**Point defects in crystals that contain strontium compared by outward shift of the neighbours and defect formation energy**

We take 10 point defects in crystals that contain strontium and compare their outward shift of the neighbours and defect formation energy, calculated with PBEsol using VASP.

| crystal | crystal structure | defect | mean outward shift of neighbours (Å) | defect formation energy (eV) |
|---|---|---|---|---|
| BaSrTi2O6 | Pmm2 | Sr-on-Ti antisite, cell of 30 atoms | 0.240 | 7.5 |
| Sr2NiMoO6 | I4/m | Mo-on-Ni antisite, cell of 40 atoms | -0.042 | -2.0 |
| SrInSn | P6_3/mmc | Sn vacancy, cell of 35 atoms | -0.381 | 1.3 |
| Ba5SrO6 | C2/m | O vacancy (next to 4 Ba and 2 Sr), cell of 23 atoms | 0.102 | 5.8 |
| SrCuP | P6_3/mmc | Cu-on-P antisite, cell of 24 atoms | 0.139 | 3.2 |
| Sr2TiNbO6 | P4/mmm | O vacancy (next to 1 Nb and 1 Ti), cell of 29 atoms | -0.006 | 6.4 |
| Sr2TiTaO6 | P4/mmm | Sr vacancy, cell of 29 atoms | 0.067 | 3.0 |
| BaSr4O5 | Immm | O vacancy (site 2 of 3), cell of 29 atoms | 0.098 | 6.4 |
| SrCaPBr | P4/mmm | Ca-on-Sr antisite, cell of 32 atoms | -0.058 | 0.0 |
| SrAu2O4 | I4_1/a | Au vacancy, cell of 27 atoms | 0.174 | 4.5 |

The defect formation energy spans from the Mo-on-Ni antisite in Sr2NiMoO6, at -2.0 eV, to the Sr-on-Ti antisite in BaSrTi2O6, at 7.5 eV. Sort by defect formation energy and the outward shift of the neighbours mostly climbs along, though a few crystals step out of line. The trend fails for the O vacancy in Sr2TiNbO6 and the Cu-on-P antisite in SrCuP. The O vacancy in Sr2TiNbO6 leads in defect formation energy, 6.4 eV to 3.2 eV, and yet its outward shift of the neighbours of -0.006 Å is smaller than the 0.139 Å of the Cu-on-P antisite in SrCuP.